For 20 crystals of space group P3m1 that contain sulfur, the volume per atom and elastic constant C13 were calculated with PET-OMat-S using UPET 0.3.1, and the results are collected in the following table.

\begin{tabular}{lrr}
\hline
crystal & volume per atom (Å³) & C13 (GPa) \\
\hline
Mn2NiSeS2 & 15.5 & 40 \\
Cu8Se3S5 & 18.7 & 68 \\
Zn2BeSe2S & 20.5 & 36 \\
Mg3Cu3SeS5 & 20.9 & 45 \\
Zn2SeS & 21.9 & 35 \\
Zn4Se3S & 22.8 & 32 \\
Be2HgTe2S & 23.7 & 39 \\
Mg3HgS4 & 24.0 & 38 \\
ZnCdSeS & 24.9 & 35 \\
Mg2SeS & 25.0 & 34 \\
Mg3Cd3TeS5 & 26.1 & 34 \\
Mg2Hg4SeS5 & 26.3 & 35 \\
Hg6TeS5 & 28.5 & 32 \\
Cd5HgSe4S2 & 28.8 & 33 \\
Cd2Hg2TeS3 & 28.9 & 31 \\
Cd4Hg2Se5S & 29.6 & 30 \\
HgPbS2 & 31.4 & 27 \\
Hg8Te3Se4S & 32.6 & 26 \\
Hg6Te3Se2S & 33.2 & 24 \\
HgPbSeS & 33.7 & 31 \\
\hline
\end{tabular}

At 68 GPa, the elastic constant C13 of Cu8Se3S5 is highest among these crystals, and at 24 GPa, that of Hg6Te3Se2S is lowest. On the whole, the volume per atom runs against the elastic constant C13, with crystals of higher elastic constant C13 mostly showing a smaller volume per atom. Comparing Mg2Hg4SeS5 with Zn4Se3S shows a departure from the tendency: Mg2Hg4SeS5 has the higher elastic constant C13 (35 GPa versus 32 GPa) but the larger volume per atom (26.3 Å³ versus 22.8 Å³). Another such case concerns Mg3HgS4 and Zn2SeS. Of the two, Mg3HgS4 has the higher elastic constant C13, 38 GPa as opposed to 35 GPa. Even so, its volume per atom is larger, with 24.0 Å³ for Mg3HgS4 and 21.9 Å³ for Zn2SeS. The 11 crystals that contain mercury have a mean elastic constant C13 of 31 GPa, while the mean for the remaining crystals is 40 GPa. Calculations of this kind do not show whether all of these crystals can actually be made, and some of them exist only on paper.